Calculated density and maximum zone-centre phonon frequency without LO shift for crystals of space group P-4m2

Calculated density and maximum zone-centre phonon frequency without LO shift of 15 crystals of space group P-4m2 are collected in the table. All values were obtained with PBE in VASP.

```
crystal     density (g/cm³)  max. phonon at Γ, no LO shift (cm⁻¹)
AlBN2                   3.3                                 926.9
In4SbP2N                5.3                                 359.3
ZrTiO4                  5.2                                 652.7
Cd2TeSe                 5.4                                 155.1
Cu2AsF                  5.8                                 266.6
YGaP2                   3.5                                 324.6
LuTaO4                 10.3                                 647.5
ScGaN2                  4.5                                 622.8
Ba2PbP2                 5.3                                 185.9
Rb3K3Ag2O2              3.0                                 260.0
Ca2PbP2                 4.3                                 226.6
TaNbC2                  8.8                                 702.6
Hf2NiPtGe2             11.5                                 231.4
Hg2TeSe                 7.5                                 135.7
GaIn3As2P2              4.9                                 306.3
```

Of the crystals in the table, Hf2NiPtGe2 has the highest density (11.5 g/cm³) and Rb3K3Ag2O2 the lowest density (3.0 g/cm³). No systematic trend connects the density with the maximum zone-centre phonon frequency without LO shift in the table.